# Calculated band gaps of crystals that contain cadmium

Calculations were carried out with VASP 6.6.1 at the r2SCAN+D3(BJ) level for 9 crystals that contain cadmium. The band gaps obtained are listed below. The geometries used were obtained from a preceding relaxation with r2SCAN. The mean atomic mass was determined from the formula of each crystal, not from the calculations.

```
crystal	structure	band gap (eV)	mean atomic mass (u)
Cd2SnO4	Imma	0.83	58.22
CdAg2HgAs2S6	P1	1.65	72.58
CdSnO2	P2_1/m	0.74	65.78
CdSnSb2	I-42d	0.00	118.66
Zn3CdO4	Cm	0.75	46.57
CdCO3	R-3c	3.42	34.48
Zn3CdSe4	Pmm2	1.53	78.05
LuCdCuAs2	P3m1	0.19	100.15
CdHg4Te5	I-4m2	0.00	155.28
```

Where the band gap is larger, the mean atomic mass is mostly lower. A departure from this tendency is seen for CdAg2HgAs2S6 and Zn3CdO4. Although the band gap of CdAg2HgAs2S6 (1.65 eV) is larger than that of Zn3CdO4 (0.75 eV), its mean atomic mass is higher, at 72.58 u against 46.57 u.